Crystals of space group P-6m2: density of states near the Fermi level, degree of spin polarisation near the Fermi level and net spin moment per atom

With r2SCAN in VASP, the density of states near the Fermi level, degree of spin polarisation near the Fermi level and net spin moment per atom were calculated for 16 crystals of space group P-6m2. The table collects the results. These calculations start from structures that had already been relaxed with PBE.

```
crystal    DOS within 0.2 eV of the Fermi level (states/eV per atom)  degree of spin polarisation (%)  net moment per atom (μB)
VIn2CS                                                         0.367                               50                       0.2
Al2CoCu                                                        0.500                               19                       0.2
K2VCS                                                          0.619                               56                       0.3
Li2MnZnO4                                                      0.459                               97                       0.4
MgVHg6                                                         0.586                               44                       0.4
CrW2N3                                                         0.524                               56                       0.4
InCo2Sb                                                        0.542                               14                       0.6
Ni5Pd                                                          1.318                               75                       0.6
AlCo4Ge                                                        0.885                               66                       0.9
ScCo4Si                                                        0.655                               37                       0.9
InCo4Ge                                                        0.981                               72                       1.0
MgCo4Ge                                                        0.994                               69                       1.0
ZnCo4Pb                                                        0.912                               69                       1.1
AlCo3                                                          0.710                               49                       1.3
Co5Pd                                                          0.837                               68                       1.6
Fe5Pd                                                          0.972                               71                       2.3
```

The highest density of states near the Fermi level in the table belongs to Ni5Pd, at 1.318 states/eV per atom, and the lowest to VIn2CS, at 0.367 states/eV per atom. A higher density of states near the Fermi level usually goes with a larger net spin moment per atom in this table, with some exceptions. One exception is Ni5Pd: its density of states near the Fermi level is higher than that of AlCo3 (1.318 states/eV per atom against 0.710 states/eV per atom), yet its net spin moment per atom is smaller, at 0.6 μB against 1.3 μB. InCo4Ge and Fe5Pd have nearly the same density of states near the Fermi level (0.981 states/eV per atom and 0.972 states/eV per atom) but clearly different net spin moment per atom: 1.0 μB against 2.3 μB.